Using SIESTA and PBEsol, I worked out the minimum direct gaps of 13 crystals of three elements. The results are gathered in the table. The structures themselves come from an earlier relaxation with r2SCAN. The mean atomic mass in the table follows from the formula alone, not from any calculation.

```
crystal,structure,mean atomic mass (u),minimum direct gap (eV)
Cs2ZnBr4,Pnma,93.0,3.95
HfTiO4,C2/m,48.4,3.40
K3SiCl7,P4/mbm,35.8,3.33
TaAlO4,I4_1md,45.3,2.47
ScInO3,R3m,41.6,2.13
Na3AsSe3,R3c,54.4,1.90
GaInO3,Pnma,46.5,1.71
TaAgO3,Fd-3m,67.4,1.49
Rb3Ag3As2,R-3m,91.2,1.41
Hf3GeO8,Cmmm,61.3,1.32
Ga3AlAs4,P3m1,67.0,0.71
Al2CO,R-3m,20.5,0.68
Pb2SeS,P4/nmm,131.4,0.37
```

Cs2ZnBr4 has the largest minimum direct gap here (3.95 eV), while Pb2SeS sits at the other end with 0.37 eV. In this table I find no clear connection between the minimum direct gap and the mean atomic mass.